# Films with (111) faces that contain iridium and their computed density of states near the Fermi level, mean nearest-neighbour distance and work function

For 14 films with (111) faces that contain iridium I ran PBE calculations in Quantum ESPRESSO. The table shows the resulting density of states near the Fermi level, mean nearest-neighbour distance and work function.

```
crystal         crystal structure                     film  DOS within 0.2 eV of the Fermi level (states/eV per atom)  mean nearest-neighbour distance (Å)  work function (eV)
Zr2Al3Ir3(111)                  –   9 Å, Al at the surface                                                      0.534                                 2.72                 4.0
Zr2Cd3Ir3(111)                  –   9 Å, Cd at the surface                                                      0.530                                 2.69                 4.2
Co2Ir4P3(111)                   –  10 Å, Co at the surface                                                      0.900                                 2.37                 4.2
Ni2Ir4P3(111)                   –  10 Å, Ni at the surface                                                      0.411                                 2.37                 4.4
Zr2Ir3Ru3(111)                  –   9 Å, Ru at the surface                                                      1.230                                 2.73                 4.4
Rh2Ir4P3(111)                   –  10 Å, Rh at the surface                                                      0.358                                 2.40                 4.5
Nb2Co3Ir3(111)                  –   9 Å, Co at the surface                                                      1.087                                 2.56                 4.5
Ir4Ru2P3(111)                   –  10 Å, Ru at the surface                                                      0.817                                 2.40                 4.6
Nb2Ni3Ir3(111)                  –   9 Å, Ni at the surface                                                      0.774                                 2.54                 4.7
ZrIr3(111)                      –   9 Å, Ir at the surface                                                      1.125                                 2.75                 4.7
Nb2Rh3Ir3(111)                  –   9 Å, Rh at the surface                                                      0.900                                 2.64                 4.9
Ir2P(111)                       –  10 Å, Ir at the surface                                                      0.336                                 2.39                 5.0
NbIr3(111)                      –   9 Å, Ir at the surface                                                      0.821                                 2.67                 5.2
Ir(111)                       fcc                   11.2 Å                                                      1.160                                 2.70                 5.5
```

- I can't see any clear relation between the density of states near the Fermi level and the work function in this table.
- The work function ranges from 4.0 eV for Zr2Al3Ir3(111) up to 5.5 eV for Ir(111).
- The mean work function is 4.3 eV among the 4 crystals that contain zirconium, against 4.8 eV among those that don't.